Density and volume per atom for a set of crystals of space group R3m that contain antimony

We calculated the density and volume per atom of 15 crystals of space group R3m that contain antimony. The method was PET-OMAD-S, and the program was UPET. The calculations do not give the mean atomic mass. We obtain it from the formula.

\begin{tabular}{lrrr}
\hline
crystal & mean atomic mass (u) & density (g/cm³) & volume per atom (Å³) \\
\hline
Al5SbAs4 & 56 & 3.84 & 24.06 \\
Ga4Sb2AsP & 79 & 5.25 & 24.82 \\
Nb2Cd3SbP3 & 82 & 5.97 & 22.81 \\
Ga4In3Sb2As5 & 89 & 5.50 & 26.76 \\
Al2In2Sb3As & 90 & 4.98 & 30.15 \\
InBSb2 & 92 & 6.09 & 25.15 \\
Ga2In3Sb4N & 98 & 5.85 & 27.95 \\
AlGaIn2Sb4 & 102 & 5.33 & 31.67 \\
SrAg4SbAs & 102 & 7.99 & 21.24 \\
AlIn6Sb7 & 112 & 5.50 & 33.79 \\
HgSiSb2 & 118 & 6.45 & 30.41 \\
CdSnSb2 & 119 & 5.75 & 34.26 \\
HgSbAs & 132 & 8.34 & 26.37 \\
In3Au2Sb & 143 & 9.94 & 23.94 \\
Bi3Sb & 187 & 9.35 & 33.26 \\
\hline
\end{tabular}

The density and the mean atomic mass tend to rise together. A higher density usually comes with a higher mean atomic mass. Among the departures from this tendency is Nb2Cd3SbP3. Its density of 5.97 g/cm³ exceeds the 5.33 g/cm³ of AlGaIn2Sb4, whereas its mean atomic mass (82 u) is lower than the 102 u found for AlGaIn2Sb4. In AlGaIn2Sb4 each atom takes up 31.67 Å³. In Nb2Cd3SbP3 it takes up 22.81 Å³. This difference explains why AlGaIn2Sb4 is the less dense crystal, even with its heavier atoms. Density is simply mean atomic mass divided by volume per atom. The density is highest for In3Au2Sb (9.94 g/cm³) and lowest for Al5SbAs4 (3.84 g/cm³).